Calculations with PBEsol in the unnamed code gave the density of states near the Fermi level and outward shift of the neighbours of 9 point defects in crystals that contain niobium, which are listed in the table.

```
crystal      crystal structure                                               defect  DOS within 0.4 eV of the Fermi level (states/eV per atom)  mean outward shift of neighbours (Å)
TiTaNb2C4                 P2/m           Nb vacancy (site 1 of 2), cell of 31 atoms                                                      0.280                                  0.03
Hf3Nb2CN4                 R-3m  N vacancy (next to 3 Hf and 3 Nb), cell of 39 atoms                                                      0.326                                  0.02
TaNb2C3                   P2/m            C vacancy (site 3 of 4), cell of 23 atoms                                                      0.354                                  0.04
HfNbW2O8                  P2/m   O vacancy (next to 2 Nb and 1 W), cell of 23 atoms                                                      0.363                                 -0.34
Zr2Nb3SiCN3                 Cm           Nb vacancy (5-fold site), cell of 29 atoms                                                      0.372                                  0.06
Nb2AsC                P6_3/mmc                         As vacancy, cell of 31 atoms                                                      0.389                                  0.02
NbAl6W                  P4/mmm                         Nb vacancy, cell of 31 atoms                                                      0.413                                 -0.05
TiNbC                     P3m1                          C vacancy, cell of 26 atoms                                                      0.786                                  0.07
Nb15In                   Pm-3m    In-on-Nb antisite (site 2 of 4), cell of 32 atoms                                                      1.011                                  0.03
```

The C vacancy in TiNbC had the largest outward shift of the neighbours, at 0.07 Å, and the O vacancy in HfNbW2O8 the smallest, at -0.34 Å. The density of states near the Fermi level and the outward shift of the neighbours showed no evident connection across these crystals.